# Computed formation energy and maximum zone-centre phonon frequency without LO shift of crystals that contain zirconium

The table below lists the formation energy and maximum zone-centre phonon frequency without LO shift of 15 crystals that contain zirconium. All values were calculated with PBEsol in VASP.

\begin{tabular}{lrrr}
\hline
crystal & structure & formation energy (eV/atom) & max. phonon at Γ, no LO shift (cm⁻¹) \\
\hline
ZrSe2 & P2\_1/c & -1.28 & 247 \\
ZrCo3 & Cu3Au type & -0.17 & 265 \\
Zr2TaP3 & I4/mmm & -1.10 & 374 \\
ZrWSi & Ima2 & -0.47 & 426 \\
Zr3HfN4 & Pm-3m & -1.97 & 510 \\
ZrTaN2 & P-3m1 & -1.33 & 514 \\
Zr2HfN3 & I4/mmm & -1.98 & 520 \\
ZrMoN & P3m1 & -0.88 & 559 \\
Zr3C2N & P-3m1 & -1.32 & 627 \\
Ba2ZrTiO6 & P4mm & -3.31 & 747 \\
SrZrO3 & Imma & -3.41 & 788 \\
SrZrO3 & R-3c & -3.41 & 793 \\
Ca2ZrSnO6 & Fm-3m & -2.74 & 866 \\
Ca2ZrTiO6 & Fm-3m & -3.22 & 886 \\
ZrHfGe2O8 & I-4m2 & -2.69 & 888 \\
\hline
\end{tabular}

Of the crystals in the table, 6 contain oxygen. Their formation energy averages -3.13 eV/atom, against -1.17 eV/atom for the others. As a rule, a higher formation energy goes with a lower maximum zone-centre phonon frequency without LO shift, though the rule need not hold for every pair. One exception is ZrHfGe2O8. Its formation energy of -2.69 eV/atom exceeds the -3.41 eV/atom of SrZrO3 (Imma), but its maximum zone-centre phonon frequency without LO shift (888 cm⁻¹) is higher than that of SrZrO3 (Imma) (788 cm⁻¹).